Crystals of space group Cmcm: minimum direct gaps

For 7 crystals of space group Cmcm I computed the minimum direct gaps using LDA (VWN) as implemented in FLEUR MaX-R8.1. The values are collected below. The geometries come from an earlier relaxation with rev-vdW-DF2. I did not calculate the mean atomic mass. It comes from the chemical formula alone.

```
crystal  minimum direct gap (eV)  mean atomic mass (u)
PbSe                        0.65                   143
PbS                         0.96                   120
GeTe                        0.62                   100
SnSe                        0.24                    99
InBr                        1.16                    97
GeSe                        0.61                    76
GeS                         0.84                    52
```

I see no clear relation between the minimum direct gap and the mean atomic mass in this table. Along GeSe 0.61 eV, SnSe 0.24 eV, PbSe 0.65 eV I see no steady trend in the minimum direct gap. Mean minimum direct gap: 0.50 eV over the 3 crystals that contain selenium, 0.90 eV over the rest. The largest minimum direct gap here belongs to InBr, at 1.16 eV. At the other end is SnSe, with 0.24 eV.